**Computed band gap and volume per atom for crystals that contain oxygen**

The table lists the band gap and volume per atom of 11 crystals that contain oxygen, calculated with PBE+D3(BJ) in the unnamed code. Only the mean atomic mass is taken directly from the formula. Calculations of this kind do not show whether all of these crystals can be made, and some exist only on paper.

```
crystal           mean atomic mass (u)  band gap (eV)  volume per atom (Å³)
H18C8N4O5 (C2)                     7.2           3.69                  8.28
Al2O3 (R-3c)                      20.4           6.07                  8.60
SiO2 (P6_3mc)                     20.0           6.16                  9.56
TiO2 (Pbcn)                       26.6           2.67                 10.27
HfO2 (fluorite)                   70.2           3.78                 10.88
ZnO (wurtzite)                    40.7           0.77                 12.06
SiO2 (P4_12_12)                   20.0           5.65                 13.92
WSO (R3m)                         77.3           1.26                 14.16
SrHfNbO6 (F-43m)                  50.6           0.00                 14.68
Sn2SeO (R-3m)                     83.1           0.00                 20.84
WBrCl3O (P1)                      64.3           1.59                 24.48
```

In the table, the largest volume per atom belongs to WBrCl3O (24.48 Å³) and the smallest volume per atom to H18C8N4O5 (8.28 Å³). The volume per atom and the mean atomic mass tend to increase together across the table.

A counterexample is SiO2 (P4_12_12), whose volume per atom of 13.92 Å³ is larger than the 10.27 Å³ of TiO2, while its mean atomic mass, 20.0 u, is lower than the 26.6 u found for TiO2. The volume per atom hardly separates SiO2 (P4_12_12) from WSO, at 13.92 Å³ and 14.16 Å³, while the mean atomic mass does, at 20.0 u and 77.3 u.